Density and mean nearest-neighbour distance of crystals that contain tantalum

This table holds 16 crystals that contain tantalum. For each one it gives the density and mean nearest-neighbour distance, as calculated with PBEsol in VASP 6.6.1.

| crystal | structure | density (g/cm³) | mean nearest-neighbour distance (Å) |
|---|---|---|---|
| ZrHfTa2W2 | Pmma | 14.765 | 2.832 |
| Ta3C2N | R32 | 14.508 | 2.241 |
| Ta3CN2 | Cm | 14.045 | 2.084 |
| TaW2MoC4 | Amm2 | 13.667 | 2.196 |
| ZrTa5C6 | P2/m | 13.178 | 2.223 |
| TiTa3C4 | Cmmm | 12.362 | 2.198 |
| Ta3NbNi8 | P3m1 | 12.275 | 2.471 |
| Ta3AsP2 | Cm | 11.763 | 2.522 |
| Ti2Ta3Nb3C4 | P3m1 | 9.931 | 2.160 |
| Ba2TaRuO6 | P4/mmm | 8.195 | 2.152 |
| RbScTa2O6 | I-42m | 7.984 | 2.114 |
| TaNbRu2O8 | Immm | 7.557 | 1.996 |
| Li4TaRh3O8 | R-3m | 6.957 | 2.046 |
| BaSrScTaO6 | F-43m | 6.707 | 2.177 |
| KTaO3 | C2/m | 5.666 | 2.060 |
| TaNbO5 | I4mm | 4.462 | 1.903 |

As a rule, the mean nearest-neighbour distance is larger where the density is higher. The rule does not always hold. Compare Ta3CN2 and Ta3AsP2: density 14.045 g/cm³ and 11.763 g/cm³, mean nearest-neighbour distance 2.084 Å and 2.522 Å. Here the crystal with the higher density has the smaller mean nearest-neighbour distance, against the trend. ZrHfTa2W2 and Ta3C2N have nearly the same density: 14.765 g/cm³ and 14.508 g/cm³. Their mean nearest-neighbour distance differs clearly, 2.832 Å against 2.241 Å.